# Calculated mean nearest-neighbour distance and density for crystals of space group P4mm

Below are the mean nearest-neighbour distance and density of 13 crystals of space group P4mm. Every value was computed with rev-vdW-DF2 using VASP.

| crystal | mean nearest-neighbour distance (Å) | density (g/cm³) |
|---|---|---|
| CoPtSiGe | 2.378 | 10.69 |
| CoRuSiGe | 2.379 | 8.35 |
| Mg2Hg2Te2SeS | 2.747 | 6.89 |
| Cd3SnTe2Se2 | 2.889 | 6.77 |
| LaFeO3 | 2.040 | 6.63 |
| Cd2CuSn3O6 | 2.167 | 6.15 |
| ZnCd2Sn3O6 | 2.190 | 5.97 |
| MnZnO2 | 1.982 | 5.32 |
| SrSnBr2O2 | 2.533 | 5.30 |
| MgCdSnO3 | 2.141 | 5.20 |
| CuSnS2 | 2.448 | 5.07 |
| Zn3CuGe2O6 | 2.033 | 5.01 |
| ScInPI | 2.854 | 4.40 |

The mean nearest-neighbour distance ranges from 1.982 Å for MnZnO2 up to 2.889 Å for Cd3SnTe2Se2. There is no clear trend linking the density to the mean nearest-neighbour distance in this set.